**Results for crystals that contain molybdenum: Fermi velocity and density of states near the Fermi level**

The table below lists the Fermi velocity and density of states near the Fermi level of 15 crystals that contain molybdenum, calculated with WC in FLEUR. Each crystal structure was first relaxed with PBEsol, and the calculations were then performed on the relaxed structures. Note the mean atomic mass column: it comes straight from the formula rather than from the calculations.

```json
[
  {"crystal": "MoAs (I4_1md)", "mean atomic mass (u)": 85.44, "mean Fermi velocity (×10⁵ m/s)": 3.4, "DOS within 0.2 eV of the Fermi level (states/eV per atom)": 0.7},
  {"crystal": "NbWMo2 (Heusler)", "mean atomic mass (u)": 117.16, "mean Fermi velocity (×10⁵ m/s)": 6.9, "DOS within 0.2 eV of the Fermi level (states/eV per atom)": 0.5},
  {"crystal": "CoMo2 (fluorite)", "mean atomic mass (u)": 83.61, "mean Fermi velocity (×10⁵ m/s)": 3.4, "DOS within 0.2 eV of the Fermi level (states/eV per atom)": 1.3},
  {"crystal": "IrMo2 (fluorite)", "mean atomic mass (u)": 128.04, "mean Fermi velocity (×10⁵ m/s)": 3.8, "DOS within 0.2 eV of the Fermi level (states/eV per atom)": 1.0},
  {"crystal": "TaW2Mo (Cmm2)", "mean atomic mass (u)": 161.15, "mean Fermi velocity (×10⁵ m/s)": 7.4, "DOS within 0.2 eV of the Fermi level (states/eV per atom)": 0.4},
  {"crystal": "MoAs2 (I4/mmm)", "mean atomic mass (u)": 81.93, "mean Fermi velocity (×10⁵ m/s)": 5.4, "DOS within 0.2 eV of the Fermi level (states/eV per atom)": 0.7},
  {"crystal": "HfMoSiN (R3m)", "mean atomic mass (u)": 79.13, "mean Fermi velocity (×10⁵ m/s)": 3.1, "DOS within 0.2 eV of the Fermi level (states/eV per atom)": 0.7},
  {"crystal": "HfMoN (P3m1)", "mean atomic mass (u)": 96.15, "mean Fermi velocity (×10⁵ m/s)": 5.8, "DOS within 0.2 eV of the Fermi level (states/eV per atom)": 0.3},
  {"crystal": "WMo (R-3m)", "mean atomic mass (u)": 139.90, "mean Fermi velocity (×10⁵ m/s)": 6.8, "DOS within 0.2 eV of the Fermi level (states/eV per atom)": 0.8},
  {"crystal": "MoSi2 (fluorite)", "mean atomic mass (u)": 50.71, "mean Fermi velocity (×10⁵ m/s)": 4.3, "DOS within 0.2 eV of the Fermi level (states/eV per atom)": 0.8},
  {"crystal": "MoGe2 (I4/mmm)", "mean atomic mass (u)": 80.40, "mean Fermi velocity (×10⁵ m/s)": 4.0, "DOS within 0.2 eV of the Fermi level (states/eV per atom)": 0.2},
  {"crystal": "Co2MoSi (Heusler)", "mean atomic mass (u)": 60.48, "mean Fermi velocity (×10⁵ m/s)": 1.7, "DOS within 0.2 eV of the Fermi level (states/eV per atom)": 1.7},
  {"crystal": "TiMoN2 (R3m)", "mean atomic mass (u)": 42.96, "mean Fermi velocity (×10⁵ m/s)": 2.4, "DOS within 0.2 eV of the Fermi level (states/eV per atom)": 0.5},
  {"crystal": "TaMo2 (Fmmm)", "mean atomic mass (u)": 124.28, "mean Fermi velocity (×10⁵ m/s)": 7.8, "DOS within 0.2 eV of the Fermi level (states/eV per atom)": 0.5},
  {"crystal": "NbRuMo (P3m1)", "mean atomic mass (u)": 96.64, "mean Fermi velocity (×10⁵ m/s)": 3.8, "DOS within 0.2 eV of the Fermi level (states/eV per atom)": 1.2}
]
```

The Fermi velocity and the mean atomic mass broadly move together. A crystal with a higher Fermi velocity will usually have a higher mean atomic mass, though not always. The trend does not hold everywhere. Compare MoSi2 and MoAs, with a Fermi velocity of 4.3 ×10⁵ m/s and 3.4 ×10⁵ m/s respectively. Although MoSi2 has the higher Fermi velocity, its mean atomic mass of 50.71 u is lower than the 85.44 u found for MoAs.

For the 3 crystals that contain tungsten, the mean Fermi velocity comes to 7.0 ×10⁵ m/s. For all other crystals it is 4.1 ×10⁵ m/s. TaMo2 has the highest Fermi velocity in the table, at 7.8 ×10⁵ m/s, whereas the lowest Fermi velocity belongs to Co2MoSi, at 1.7 ×10⁵ m/s.